## Crystals that contain gallium: calculated formation energy, density and mean nearest-neighbour distance

This memo covers 11 crystals that contain gallium. For each one the table gives the formation energy, density and mean nearest-neighbour distance, calculated with PBE in VASP 6.6.1. These results say nothing about whether each crystal can be made. Some of the listed ones exist only on paper.

| crystal | formation energy (eV/atom) | density (g/cm³) | mean nearest-neighbour distance (Å) |
|---|---|---|---|
| TaGaSn2O6 (P4/mmm) | −1.827 | 7.572 | 2.123 |
| AlGaAu2O4 (P-3m1) | −1.517 | 9.598 | 2.018 |
| Sc3Al3Ga2N8 (Cm) | −1.093 | 4.827 | 2.058 |
| GaInAs2 (Pmc2_1) | −0.270 | 5.219 | 2.538 |
| GaTe (I4/mcm) | −0.233 | 5.723 | 2.853 |
| AlGa3Bi2As2 (Cm) | −0.137 | 5.912 | 2.568 |
| AlGa2In2Sb5 (Imm2) | −0.136 | 5.129 | 2.729 |
| Ga3Sb2P5 (I-4m2) | −0.052 | 4.218 | 2.476 |
| GaIn3N4 (P-43m) | −0.009 | 6.538 | 2.068 |
| GaSb2P3 (I-4m2) | 0.174 | 4.337 | 2.538 |
| AlGa3H12 (R-3m) | 0.189 | 2.076 | 1.746 |

The data show an inverse link between density and formation energy, although some crystals may not follow it. Not every crystal fits. Compared with Sc3Al3Ga2N8, GaIn3N4 has a higher density (6.538 g/cm³ versus 4.827 g/cm³) but a higher formation energy (−0.009 eV/atom versus −1.093 eV/atom). Taking only the 3 crystals that contain antimony, I get a mean formation energy of −0.005 eV/atom, compared with −0.612 eV/atom for all other entries.